Point defects in crystals that contain aluminium: calculated maximum atomic spin moment and maximum gap near the Fermi level

Calculations with rSCAN in VASP supply the maximum atomic spin moment and maximum gap near the Fermi level of the 11 point defects in crystals that contain aluminium gathered in the following table. All structures had first been relaxed with r2SCAN.

| crystal | crystal structure | defect | max. spin moment of an atom (μB) | max. gap near the Fermi level (eV) |
|---|---|---|---|---|
| Al2GaF9 | Cmmm | O-doped, cell of 24 atoms | 0.74 | 3.649 |
| ScAlN2 | P3m1 | Se-doped, cell of 36 atoms | 0.13 | 3.019 |
| Al2SiO5 | P-1 | V-doped, cell of 32 atoms | 0.94 | 2.665 |
| AlBN2 | P3m1 | Ge-doped, cell of 36 atoms | 0.19 | 2.057 |
| AlN | wurtzite | H interstitial, cell of 37 atoms | 0.30 | 1.885 |
| AlIn3O6 | R3 | Hg-doped, cell of 40 atoms | 0.11 | 1.834 |
| YScAlInN4 | P2/m | Sc vacancy, cell of 31 atoms | 0.31 | 1.490 |
| GaAlN2 | P3m1 | Al vacancy (site 1 of 2), cell of 31 atoms | 0.54 | 1.380 |
| Al3Ga2InN6 | Cm | Al vacancy (site 3 of 3), cell of 35 atoms | 0.54 | 1.252 |
| ScAl2GaO6 | Imm2 | P-doped, cell of 40 atoms | 0.31 | 1.080 |
| Al6P5N | P31m | N interstitial, cell of 37 atoms | 0.29 | 0.860 |

Within this set, knowing the maximum atomic spin moment gives no clear indication of the maximum gap near the Fermi level.